The following table contains calculated values: the Young's modulus, Debye temperature and lattice parameter a of 17 crystals with the fcc structure, obtained with CHGNet 0.3.0 in the chgnet package.

```json
[
  {"crystal": "Ac", "Young's modulus (GPa)": 12.12, "elastic Debye temperature (K)": 68.0, "a (Å)": 5.66},
  {"crystal": "Ti", "Young's modulus (GPa)": 17.72, "elastic Debye temperature (K)": 151.0, "a (Å)": 4.12},
  {"crystal": "Au", "Young's modulus (GPa)": 22.62, "elastic Debye temperature (K)": 84.7, "a (Å)": 4.17},
  {"crystal": "Y", "Young's modulus (GPa)": 23.75, "elastic Debye temperature (K)": 144.6, "a (Å)": 5.09},
  {"crystal": "Zr", "Young's modulus (GPa)": 24.58, "elastic Debye temperature (K)": 135.5, "a (Å)": 4.54},
  {"crystal": "Al", "Young's modulus (GPa)": 26.55, "elastic Debye temperature (K)": 246.7, "a (Å)": 4.04},
  {"crystal": "Hf", "Young's modulus (GPa)": 30.02, "elastic Debye temperature (K)": 106.3, "a (Å)": 4.47},
  {"crystal": "Sc", "Young's modulus (GPa)": 31.18, "elastic Debye temperature (K)": 222.7, "a (Å)": 4.62},
  {"crystal": "Ag", "Young's modulus (GPa)": 46.96, "elastic Debye temperature (K)": 167.2, "a (Å)": 4.16},
  {"crystal": "Pt", "Young's modulus (GPa)": 79.01, "elastic Debye temperature (K)": 155.9, "a (Å)": 3.98},
  {"crystal": "Pd", "Young's modulus (GPa)": 86.48, "elastic Debye temperature (K)": 221.8, "a (Å)": 3.95},
  {"crystal": "Cu", "Young's modulus (GPa)": 87.97, "elastic Debye temperature (K)": 276.7, "a (Å)": 3.62},
  {"crystal": "Co", "Young's modulus (GPa)": 121.98, "elastic Debye temperature (K)": 339.4, "a (Å)": 3.50},
  {"crystal": "Ru", "Young's modulus (GPa)": 125.11, "elastic Debye temperature (K)": 268.3, "a (Å)": 3.82},
  {"crystal": "Rh", "Young's modulus (GPa)": 155.19, "elastic Debye temperature (K)": 299.7, "a (Å)": 3.85},
  {"crystal": "Ni", "Young's modulus (GPa)": 186.39, "elastic Debye temperature (K)": 417.9, "a (Å)": 3.50},
  {"crystal": "Ir", "Young's modulus (GPa)": 213.43, "elastic Debye temperature (K)": 257.5, "a (Å)": 3.88}
]
```

As the lattice parameter a increases, the Debye temperature mostly decreases. An exception is Sc. Its lattice parameter a of 4.62 Å exceeds the 4.12 Å of Ti, but its Debye temperature, 222.7 K, is higher than that of Ti, 151.0 K.